What follows is a table of mean nearest-neighbour distance and work function for 9 single layers, computed with CP2K at the PBE level.

```
crystal     mean nearest-neighbour distance (Å)  work function (eV)
Nb2SnS6                                  2.5301                5.90
ZrTiSe4                                  2.6141                5.49
Nb2SnSe6                                 2.6660                5.41
TiSe2                                    2.5686                5.38
Hf3TaSe2S6                               2.5343                5.30
GeSnTe4                                  2.8971                5.19
WSe2                                     2.5514                4.93
ReMoSe2S2                                2.4361                4.35
Nb2SnTe6                                 2.8769                4.20
```

The work function ranges from 4.20 eV for Nb2SnTe6 up to 5.90 eV for Nb2SnS6. In this table, the mean nearest-neighbour distance and the work function show no clear relation to each other.